The defect formation energy and density of states near the Fermi level of ruthenium vacancies

The table lists the defect formation energy and density of states near the Fermi level of 10 ruthenium vacancies. All values were calculated with r2SCAN in the unnamed plane-wave code.

| crystal | crystal structure | defect | defect formation energy (eV) | DOS within 0.4 eV of the Fermi level (states/eV per atom) |
|---|---|---|---|---|
| RuB2 | Pmmn | Ru vacancy, cell of 23 atoms | 4.29 | 0.2 |
| Nb3Ru | P4/mmm | Ru vacancy, cell of 31 atoms | 3.60 | 0.7 |
| RuMo | WC type | Ru vacancy, +1.2% biaxial strain in the (0001) plane, cell of 35 atoms | 3.00 | 0.9 |
| Ru | hcp | Ru vacancy, cell of 35 atoms | 2.86 | 0.8 |
| Ti3Ta3Cu2Ru4 | P-3m1 | Ru vacancy (8-fold site), cell of 35 atoms | 2.54 | 0.5 |
| ThRu3B2 | P6/mmm | Ru vacancy, cell of 35 atoms | 2.38 | 0.6 |
| TaNbRu6 | C2/m | Ru vacancy (next to 1 Nb, 8 Ru and 3 Ta), cell of 31 atoms | 2.35 | 1.0 |
| Ta4Ru3W | I4/mmm | Ru vacancy (14-fold site), cell of 31 atoms | 1.98 | 0.7 |
| RuWN | P4/nmm | Ru vacancy, cell of 23 atoms | 1.63 | 0.6 |
| BaCuRuAs2 | I-4m2 | Ru vacancy, cell of 24 atoms | 0.35 | 0.7 |

In this table, knowing the defect formation energy of a crystal tells us little about its density of states near the Fermi level. The defect formation energy of the Ru vacancy in ThRu3B2 is 2.38 eV, and that of the Ru vacancy in TaNbRu6 is 2.35 eV. These are close. The density of states near the Fermi level is not: 0.6 states/eV per atom for the Ru vacancy in ThRu3B2, 1.0 states/eV per atom for the Ru vacancy in TaNbRu6. The Ru vacancy in RuB2 has the highest defect formation energy here, 4.29 eV. The Ru vacancy in BaCuRuAs2 has the lowest, 0.35 eV. The defect energies use the pure elements as the source and sink of atoms. The defects themselves are neutral.